Crystals of space group Ibam: lattice parameter a, band gap and lattice parameter b

This page collects calculated lattice parameter a, band gap and lattice parameter b for 6 crystals of space group Ibam. The calculations were carried out in GPAW 26.7.0 at the r2SCAN+D3(BJ) level. No calculation is needed for the mean atomic mass, which is given by the formula.

```
crystal	a (Å)	band gap (eV)	mean atomic mass (u)	b (Å)
SiTe2	6.75	0.4	94	9.500
BeI2	6.03	4.3	88	11.388
SnS2	6.25	2.5	61	8.607
BeBr2	5.52	5.9	56	10.405
GeS2	5.92	2.2	46	8.891
SiS2	5.47	3.1	31	9.551
```

In general, the lattice parameter b is larger where the band gap is larger. This does not hold for every pair. SnS2 has a larger band gap than SiTe2 (2.5 eV against 0.4 eV), but a smaller lattice parameter b (8.607 Å against 9.500 Å). The mean lattice parameter b is 9.016 Å for the 3 crystals that contain sulfur and 10.431 Å for all others. When one element is replaced by the next one down its group, the lattice parameter b falls at each step: SiS2 9.551 Å, GeS2 8.891 Å, SnS2 8.607 Å.